## The band gaps of crystals of two elements

The following data cover 6 crystals of two elements. Their band gaps were calculated with revPBE+D3(BJ), using PySCF. The geometries were taken from an earlier relaxation with PBEsol. Unlike the other values, the mean atomic mass is fixed by the formula and was not calculated. The band gaps from revPBE+D3(BJ) should be read as typically smaller than the measured values.

\begin{tabular}{lrrr}
\hline
crystal & structure & mean atomic mass (u) & band gap (eV) \\
\hline
CdTe & zinc blende & 120 & 0.9 \\
AlAs & zinc blende & 51 & 1.6 \\
GaN & wurtzite & 42 & 2.0 \\
Rb2Se & antifluorite & 83 & 2.2 \\
BN & wurtzite & 12 & 5.3 \\
SiO2 & P3\_221 & 20 & 7.0 \\
\hline
\end{tabular}

The band gap ranges from 0.9 eV for CdTe to 7.0 eV for SiO2. The mean atomic masses and band gaps broadly run in opposite directions: crystals with a higher mean atomic mass mostly show a smaller band gap. The tendency does not hold for Rb2Se and AlAs. Here the crystal with the higher mean atomic mass, Rb2Se (83 u against 51 u), has the larger band gap (2.2 eV against 1.6 eV).